The table below lists the band gaps of 7 crystals that contain cadmium, which I calculated with r2SCAN in VASP. The geometries used here come from an earlier relaxation with PBEsol, which is a different method. One column differs from the others: the mean atomic mass is given by the formula, not by the calculations.

```
crystal             mean atomic mass (u)  band gap (eV)
TiCdBi2 (R-3m)                     144.6           0.00
Mg2CdHgTe4 (Cm)                    109.0           1.47
CdCoTe2 (R3m)                      106.6           0.00
ZnCd2Pd (Pmm2)                      99.2           0.00
Na2CdSnSe4 (I-42m)                  74.1           1.94
HfCdB2O6 (R-3)                      40.9           4.62
Li6CdCl8 (Fm-3m)                    29.2           4.97
```

If I compare two crystals from the table, the one with the higher mean atomic mass more often than not has the smaller band gap. I would point to Mg2CdHgTe4 and ZnCd2Pd as a case that goes against this. Although Mg2CdHgTe4 has the higher mean atomic mass (109.0 u, compared with 99.2 u), its band gap (1.47 eV) is larger than that of ZnCd2Pd (0.00 eV).